### Worked example: formation energies of crystals that contain indium

Consider the 14 crystals that contain indium in the table below, whose formation energies have been obtained from PBE+D3(BJ) calculations run in GPAW 26.7.0. Note that the column for the mean atomic mass comes from the formula alone and not from the calculations.

```
crystal	structure	formation energy (eV/atom)	mean atomic mass (u)
AlInO3	R32	-2.2452	37.96
InB7N8	Cm	-0.8352	18.91
Ga9In3TeSe2S9	P31m	-0.6116	64.42
Al2In4Se3S3	Cm	-0.5953	70.53
Ga3InSe4	P3m1	-0.5318	79.98
In4Se3S	Pmn2_1	-0.5125	91.03
AlInTeSe2	Cm	-0.4825	85.47
VInSe4	Pmn2_1	-0.4159	80.27
Ga6In6Te5SeS6	P31m	-0.4103	84.02
InBi2SbSe6	Cm	-0.3851	112.84
AlGaIn2Te2Se2	Pm	-0.3829	92.44
GaIn2SbAs2	P3m1	-0.1642	95.16
InSb3Te6	Pm	-0.1538	124.57
InAuSeS	Pmm2	-0.1305	105.71
```

Of all the crystals in the table, InAuSeS has the highest formation energy, −0.1305 eV/atom, and AlInO3 the lowest, −2.2452 eV/atom. As a rule, though not without exceptions, a higher mean atomic mass goes together with a higher formation energy in this table.

In4Se3S and VInSe4 go against this tendency. In4Se3S has the higher mean atomic mass (91.03 u against 80.27 u), yet its formation energy is lower: −0.5125 eV/atom against −0.4159 eV/atom. The same kind of reversal occurs for InBi2SbSe6 relative to GaIn2SbAs2. Here InBi2SbSe6 is the crystal with the higher mean atomic mass, 112.84 u as opposed to 95.16 u, while its formation energy turns out to be lower than that of GaIn2SbAs2 (−0.3851 eV/atom against −0.1642 eV/atom). If we split the table, the 4 crystals that contain aluminium come to a mean formation energy of −0.9265 eV/atom, and the remaining ones to −0.4151 eV/atom.